# Data on maximum atomic spin moment and volume per atom for crystals that contain gallium

For 6 crystals that contain gallium, the maximum atomic spin moment and volume per atom were calculated with PBEsol using VASP and are given below. The mean atomic mass requires no calculation, as the formula determines it.

| crystal | mean atomic mass (u) | max. spin moment of an atom (μB) | volume per atom (Å³) |
|---|---|---|---|
| Ga4CoIr3 (Im-3m) | 114.3 | 0.6 | 13.3 |
| NdGaO3 (R-3c) | 52.4 | 2.8 | 11.3 |
| GaFe3O (Pm-3m) | 50.7 | 1.8 | 10.7 |
| ZnGa2In2CuO8 (Pm) | 44.7 | 0.6 | 11.7 |
| Li2Mn3GaO8 (R-3m) | 26.9 | 2.5 | 9.6 |
| TiAl2GaO6 (R3) | 26.8 | 0.8 | 9.4 |

- Among these crystals, the volume per atom of Ga4CoIr3 is largest, at 13.3 Å³. That of TiAl2GaO6 is smallest, at 9.4 Å³.
- A larger volume per atom mostly goes with a higher mean atomic mass.
- The trend does not hold for ZnGa2In2CuO8 and NdGaO3. Although the volume per atom of ZnGa2In2CuO8 is larger (11.7 Å³ versus 11.3 Å³), its mean atomic mass, 44.7 u, is lower than that of NdGaO3, 52.4 u.